Here are the effective hole masses I calculated for 16 crystals of space group Immm, using PBE as implemented in CP2K. The crystal structures themselves had been relaxed beforehand with PBEsol. Unlike the other columns, the mean atomic mass was not calculated but simply taken from the formula.

| crystal | mean atomic mass (u) | hole mass (mₑ) |
|---|---|---|
| TiSi3O8 | 22 | 1.486 |
| Sc4Al3N7 | 26 | 0.420 |
| Si6GeSnO16 | 26 | 1.391 |
| Sc3Al2N5 | 26 | 0.414 |
| Si3SnO8 | 28 | 1.411 |
| Li2Cu2NCl | 32 | 1.477 |
| TiGe3O8 | 33 | 1.510 |
| SiGe2SnO8 | 35 | 1.443 |
| Ge3SnO8 | 39 | 1.389 |
| HfGe3O8 | 44 | 1.564 |
| Mg2SnS3 | 44 | 0.235 |
| RbO | 51 | 2.617 |
| Hf2SiSnO8 | 53 | 1.608 |
| Hf2TiSnO8 | 54 | 1.872 |
| Ce2HfO6 | 62 | 1.575 |
| CsO | 74 | 2.256 |

Of all the crystals in the table, RbO has the largest effective hole mass, at 2.617 mₑ, while Mg2SnS3 has the smallest, at 0.235 mₑ. The mean atomic mass and the effective hole mass broadly go together here, so that a higher mean atomic mass usually comes with a larger effective hole mass. Mg2SnS3 and TiSi3O8 go against the trend. With a mean atomic mass of 44 u, Mg2SnS3 lies above TiSi3O8 at 22 u, while its effective hole mass is smaller, at 0.235 mₑ against 1.486 mₑ. Averaged over the 12 crystals that contain oxygen, the effective hole mass is 1.677 mₑ, compared with 0.637 mₑ for the rest.